## Table of point defects in crystals that contain tungsten with distance to the site's neighbours and change in volume per atom

For 6 point defects in crystals that contain tungsten I ran MACE-MPA-0 calculations in MACE. The table gives the resulting distance to the site's neighbours and change in volume per atom.

| crystal | crystal structure | defect | mean distance to neighbours (Å) | change in volume (%) |
|---|---|---|---|---|
| Hf2W2C3 | R-3m | N-doped, cell of 28 atoms | 2.25 | -0.2 |
| HfTiW4 | F-43m | 6.25% Nb | 2.70 | 0.4 |
| Ti3WSi8 | Amm2 | Ge-doped, cell of 36 atoms | 2.53 | 0.6 |
| WMo2 | CdI2 type | 25% Nb, +1.2% biaxial strain in the (0001) plane | 2.76 | 0.8 |
| AlW3C2 | P6_3/mmc | 16.7% In | 2.94 | 1.2 |
| Ni3W2Si | P6_3/mmc | 25% Nb | 2.82 | 1.6 |

The change in volume per atom is largest for Ni3W2Si with 25% Nb, with 1.6 %, and smallest for N-doped Hf2W2C3, with -0.2 %. Crystals with a larger distance to the site's neighbours mostly have a larger change in volume per atom too. One exception: HfTiW4 with 6.25% Nb has a larger distance to the site's neighbours than Ge-doped Ti3WSi8, 2.70 Å against 2.53 Å, but its change in volume per atom is smaller, 0.4 % against 0.6 %.